### Maximum zone-centre phonon frequency without LO shift, mean nearest-neighbour distance and density of crystals that contain germanium

The table lists maximum zone-centre phonon frequency without LO shift, mean nearest-neighbour distance and density for 6 crystals that contain germanium, calculated with PET-OMat-S in UPET.

```
crystal        structure  max. phonon at Γ, no LO shift (cm⁻¹)  mean nearest-neighbour distance (Å)  density (g/cm³)
TaSiGe2             P3m1                                 352.9                                 2.44              6.4
Ni2PtIrSi2Ge2         Pm                                 373.8                                 2.37             10.2
Pt2Ir2SiGe3           Pm                                 374.2                                 2.48             13.2
Hf3Co3SiGe2          P-6                                 400.3                                 2.52             10.9
Hf2Si2Ge3C          Fmm2                                 707.4                                 2.21              7.1
GeSn2N4               Pm                                 796.2                                 1.96              5.7
```

The table shows a tendency for density to follow mean nearest-neighbour distance. Crystals with a larger mean nearest-neighbour distance mostly have a higher density. Compare TaSiGe2 and Ni2PtIrSi2Ge2: mean nearest-neighbour distance is 2.44 Å and 2.37 Å, density is 6.4 g/cm³ and 10.2 g/cm³. So TaSiGe2 has the larger mean nearest-neighbour distance but the lower density. The largest mean nearest-neighbour distance in the table belongs to Hf3Co3SiGe2 (2.52 Å), the smallest to GeSn2N4 (1.96 Å).